For 6 crystals of space group R-3, the table gives the lattice parameters a. These values come from calculations with rigid-ion Morse, carried out in LAMMPS 22 Jul 2025. The mean atomic mass is not a calculated result. It follows directly from the formula.

```
crystal,a (Å),mean atomic mass (u)
Ge3SnO8,7.076,38.7
MnSnO3,5.364,44.3
CaGeO3,5.112,32.1
MnGeO3,5.022,35.1
CrFeO3,4.978,31.2
MnSiO3,4.886,26.2
```

The lattice parameter a spans from 4.886 Å for MnSiO3 up to 7.076 Å for Ge3SnO8. The lattice parameter a and the mean atomic mass tend to move together. A larger lattice parameter a usually comes with a higher mean atomic mass, but not in every case. One exception is Ge3SnO8 compared with MnSnO3. Although the lattice parameter a of Ge3SnO8 is larger, at 7.076 Å against 5.364 Å, its mean atomic mass of 38.7 u is lower than the 44.3 u of MnSnO3. If we change only one element and move it down its group, the lattice parameter a rises at each step: MnSiO3 4.886 Å, MnGeO3 5.022 Å, MnSnO3 5.364 Å.